Below are 11 point defects in crystals that contain fluorine with their distance to the site's neighbours and gap between filled and empty levels, as calculated using GPAW with r2SCAN.

| crystal | crystal structure | defect | mean distance to neighbours (Å) | gap between filled and empty levels (eV) |
|---|---|---|---|---|
| BaBrF | P4/nmm | Cl-doped, cell of 24 atoms | 3.39 | 5.5 |
| CaBiS2F | – | 25% Br, sheet | 3.36 | 0.0 |
| K2SiF6 | Fm-3m | Cs-doped, cell of 36 atoms | 3.02 | 8.5 |
| KMgF3 | cubic perovskite | Rb-doped, cell of 35 atoms | 2.85 | 8.3 |
| Cs2NaYF6 | Fm-3m | 16.7% S | 2.72 | 0.0 |
| SrCa3F8 | Pm-3m | 12.5% O | 2.62 | 1.5 |
| GaInF6 | R-3 | Cd-doped, cell of 32 atoms | 2.15 | 0.0 |
| CdSnF6 | R-3 | In-doped, cell of 32 atoms | 2.13 | 0.0 |
| Rb2NaYF6 | Fm-3m | Sc-doped, cell of 40 atoms | 2.03 | 7.6 |
| BeF2 | P6_222 | Cu-doped, cell of 27 atoms | 1.90 | 2.4 |
| AlF3 | R-3c | Si-doped, cell of 32 atoms | 1.89 | 0.9 |

In this set, knowing the gap between filled and empty levels of a crystal says little about its distance to the site's neighbours.